## Table of mean nearest-neighbour distance and density for crystals that contain scandium

Below are 12 crystals that contain scandium. For each one the mean nearest-neighbour distance and density were calculated with PBEsol, using Quantum ESPRESSO.

```
crystal      structure  mean nearest-neighbour distance (Å)  density (g/cm³)
Mg4Sc             I4/m                                 3.07             2.09
Li2ScRhO4        P-3m1                                 1.84             3.91
MgSc2Se4        spinel                                 2.59             4.19
Sc2MnSe4        spinel                                 2.53             4.64
YSc6N7            C2/m                                 2.22             4.67
KScZr2O6         I-42m                                 2.16             4.75
Sc2GaInN4         P3m1                                 2.04             5.00
Sc2NiSnO6        P-6m2                                 1.97             5.17
YSc6Ga3N10        Amm2                                 2.16             5.31
Sc2GeTe2Se2         C2                                 2.67             5.35
LaScO3            P2/m                                 2.18             5.58
ScInAg2O4        P-3m1                                 2.08             6.50
```

Compare the mean nearest-neighbour distance with the density. No clear pattern appears. Of all the crystals, Mg4Sc has the largest mean nearest-neighbour distance. It is 3.07 Å. At the other end stands Li2ScRhO4, with 1.84 Å.